**Band gap and formation energy of crystals of three elements**

The table below lists the band gap and formation energy of 10 crystals of three elements, calculated with rev-vdW-DF2 in Quantum ESPRESSO. The mean atomic mass in the table is not a result of the calculations but follows directly from the formula.

\begin{tabular}{lrrrr}
\hline
crystal & structure & band gap (eV) & formation energy (eV/atom) & mean atomic mass (u) \\
\hline
WMoSe4 & P-3m1 & 0.9 & -0.618 & 99.3 \\
Sn8Se7S & Cm & 0.7 & -0.480 & 95.9 \\
HfPtSe4 & P2\_1/m & 0.5 & -0.853 & 114.9 \\
Ti4GeC2 & R3m & 0.0 & -0.343 & 41.2 \\
ZrWTe4 & P-6m2 & 0.0 & -0.358 & 130.9 \\
Cu2SBr2 & Pmmm & 0.0 & -0.291 & 63.8 \\
GePb6C7 & R3m & 0.0 & 1.199 & 100.0 \\
Sn6Se5S & Amm2 & 0.2 & -0.483 & 94.9 \\
ZrHfSe4 & P-3m1 & 0.3 & -1.391 & 97.6 \\
Hf3TiS8 & P2/m & 0.5 & -1.666 & 70.0 \\
\hline
\end{tabular}

Averaged over the 5 crystals that contain selenium, the band gap comes to 0.5 eV, while the other crystals give a mean of 0.1 eV. A larger band gap mostly goes together with a lower formation energy in this table.

A counterexample is given by Sn8Se7S and ZrHfSe4. Although Sn8Se7S has the larger band gap (0.7 eV against 0.3 eV), a higher formation energy is obtained for it (-0.480 eV/atom against -1.391 eV/atom). A further exception is found for WMoSe4 and Hf3TiS8: WMoSe4 has the larger band gap of the two (0.9 eV against 0.5 eV), yet its formation energy is higher (-0.618 eV/atom against -1.666 eV/atom).